### Substitution energy, distance to the site's neighbours and change in volume per atom for a set of point defects in crystals that contain aluminium

All values in the table are calculated. They cover the substitution energy, distance to the site's neighbours and change in volume per atom of 8 point defects in crystals that contain aluminium and come from PET-OMat-S+D3(BJ) runs in UPET 0.3.1.

| crystal | crystal structure | defect | substitution energy (eV) | mean distance to neighbours (Å) | change in volume (%) |
|---|---|---|---|---|---|
| Al2InN3 | P3m1 | Cd-doped, cell of 36 atoms | 4.844 | 2.24 | 2.825 |
| Al3GaB2N6 | Cm | Sn-doped, cell of 36 atoms | 4.634 | 2.02 | 2.271 |
| ScAlSe3 | P3m1 | Sn-doped, cell of 35 atoms | 1.698 | 2.70 | 1.921 |
| AlIn3O6 | R3 | Ge-doped, cell of 40 atoms | 1.117 | 2.00 | -1.162 |
| AlGaIn2Sb4 | Pmm2 | Zn-doped, cell of 32 atoms | 0.286 | 2.64 | -0.379 |
| Mn4Al11 | P-1 | Ti-doped, cell of 30 atoms | 0.265 | 2.67 | 2.089 |
| Al2In2Sb3As | Pm | P-doped, cell of 32 atoms | -0.054 | 2.52 | -0.708 |
| AlIn5Sb2P4 | P3m1 | As-doped, cell of 36 atoms | -0.602 | 2.59 | -1.183 |

Cd-doped Al2InN3 has the largest change in volume per atom in the table (2.825 %), and As-doped AlIn5Sb2P4 the smallest change in volume per atom (-1.183 %). On the whole, the substitution energy is higher where the change in volume per atom is larger. The tendency does not hold for Ti-doped Mn4Al11 against Ge-doped AlIn3O6: the change in volume per atom is larger for Ti-doped Mn4Al11 (2.089 % against -1.162 %), whereas its substitution energy is lower (0.265 eV against 1.117 eV). The defects are neutral, and their energies are for atoms exchanged with the pure elements.